Listed are 6 point defects in crystals that contain silver with their maximum atomic spin moment and substitution energy, as calculated by r2SCAN+D3(BJ) in the unnamed plane-wave code.

| crystal | crystal structure | defect | max. spin moment of an atom (μB) | substitution energy (eV) |
|---|---|---|---|---|
| AgBC4N4 | P-43m | Se-doped, cell of 40 atoms | 0.4 | 2.882 |
| MgInAg2F7 | Imma | Hg-doped, cell of 44 atoms | 0.3 | 5.143 |
| CsAgC2 | P4_2/mmc | As-doped, cell of 32 atoms | 0.3 | 1.568 |
| ZnAg2SiS4 | Pc | As-doped, cell of 32 atoms | 0.3 | 2.153 |
| Ga2AgAsSe2 | I-4m2 | Sn-doped, cell of 30 atoms | 0.2 | 1.334 |
| AgNO2 | Imm2 | S-doped, cell of 32 atoms | 0.1 | −1.788 |

Of the crystals listed, Se-doped AgBC4N4 has the largest maximum atomic spin moment, at 0.4 μB, and S-doped AgNO2 the smallest, at 0.1 μB. A general tendency is seen: as the substitution energy becomes higher, the maximum atomic spin moment mostly becomes larger too. One departure from this is found for Hg-doped MgInAg2F7 compared with Se-doped AgBC4N4. The substitution energy is higher for Hg-doped MgInAg2F7 (5.143 eV against 2.882 eV), but the maximum atomic spin moment is smaller (0.3 μB against 0.4 μB). The defects considered are neutral, and the energies refer to atoms exchanged with the pure elements.